Table of outward shift of the neighbours and gap between filled and empty levels: point defects in crystals that contain oxygen

Below are outward shift of the neighbours and gap between filled and empty levels of 15 point defects in crystals that contain oxygen, all computed with PBEsol in VASP 6.6.1.

```
crystal     crystal structure                                                                               defect  mean outward shift of neighbours (Å)  gap between filled and empty levels (eV)
TiSnPb2O6                Amm2                                            O vacancy (site 5 of 5), cell of 29 atoms                                −0.341                                       2.0
LiAl4Cu3O8                 C2                                            O vacancy (site 1 of 4), cell of 31 atoms                                −0.196                                       1.6
MgZnO2                    R3m                                  O vacancy (next to 1 Mg and 3 Zn), cell of 27 atoms                                −0.145                                       2.1
La2Ti2SiO9               C2/m                                    Si-on-Ti antisite (site 1 of 2), cell of 28 atoms                                −0.138                                       2.9
BiSbO4                   C2/c                                                  Sb-on-Bi antisite, cell of 36 atoms                                −0.021                                       2.5
MgZn4CdO6                P3m1                                    Mg-on-Zn antisite (site 4 of 4), cell of 36 atoms                                −0.008                                       0.3
Mg2ZnO3                  C2/m  O vacancy (next to 6 Mg), −1% biaxial strain in the (11-20) plane, cell of 23 atoms                                 0.012                                       1.2
Ba3ZrSn2O9             P4/mmm                                                         Sn vacancy, cell of 29 atoms                                 0.057                                       0.0
Mg3ZnS3O                 Amm2                                                  Mg-on-Zn antisite, cell of 32 atoms                                 0.064                                       2.2
Ga3InO6                    R3                                           Ga vacancy (site 2 of 3), cell of 39 atoms                                 0.170                                       0.0
MgZn2CdO4                  Cm                                           Zn vacancy (site 1 of 2), cell of 31 atoms                                 0.175                                       0.0
K3TaNb2O9                Amm2                                            O vacancy (site 4 of 5), cell of 29 atoms                                 0.182                                       0.0
ScGaIn2O6                  R3                                                         Ga vacancy, cell of 39 atoms                                 0.213                                       0.0
ZnAl4CdO8               F-43m                                                  Cd-on-Al antisite, cell of 28 atoms                                 0.239                                       0.0
TiFe2PbO6                  R3                                           Fe vacancy (site 1 of 2), cell of 39 atoms                                 0.259                                       0.1
```

Outward shift of the neighbours ranges from −0.341 Å for the O vacancy in TiSnPb2O6 to 0.259 Å for the Fe vacancy in TiFe2PbO6. The outward shift of the neighbours is mostly smaller where the gap between filled and empty levels is larger. The Fe vacancy in TiFe2PbO6 and the Sn vacancy in Ba3ZrSn2O9 break the pattern. The gap between filled and empty levels of the Fe vacancy in TiFe2PbO6 is larger (0.1 eV against 0.0 eV), but its outward shift of the neighbours is larger (0.259 Å against 0.057 Å). The tendency also fails for the Si-on-Ti antisite in La2Ti2SiO9 and the O vacancy in TiSnPb2O6. Although the gap between filled and empty levels of the Si-on-Ti antisite in La2Ti2SiO9 is larger (2.9 eV against 2.0 eV), its outward shift of the neighbours is larger (−0.138 Å against −0.341 Å).